Here we look at 14 crystals that contain oxygen. Their elastic constant C12 and formation energy were calculated with PBEsol in GPAW and are given in the table.

```
crystal                    C12 (GPa)  formation energy (eV/atom)
Na2TeO3 (P-3)                     31                     -1.5048
YTaSi2O8 (I-4m2)                  62                     -3.0041
Ca3ZnO4 (Pm-3m)                   68                     -2.5412
CaZrSeO2 (P4/mmm)                 82                     -2.5387
MgZnCd2O4 (P3m1)                  84                     -1.4891
ZrGeO4 (I-4m2)                   101                     -2.5302
ZnO (P4_2/mnm)                   105                     -1.4314
Ba2TiNbO6 (Fm-3m)                106                     -3.0938
Zr2HfPb3O9 (P3m1)                106                     -2.5527
CeO2 (fluorite)                  113                     -3.4980
PbAs2O6 (P-31m)                  115                     -1.3184
MgAl4PbO8 (F-43m)                144                     -2.5809
SnSiO3 (cubic perovskite)        176                     -1.8441
ZrO2 (P4_2/mnm)                  183                     -3.4786
```

The highest elastic constant C12 belongs to ZrO2 (183 GPa). The lowest elastic constant C12 belongs to Na2TeO3 (31 GPa). In this table the formation energy and the elastic constant C12 are not related in any clear way. With formation energies of -2.5387 eV/atom and -2.5809 eV/atom, CaZrSeO2 and MgAl4PbO8 are nearly alike in this respect, yet the elastic constant C12 of CaZrSeO2 is 82 GPa and that of MgAl4PbO8 is 144 GPa.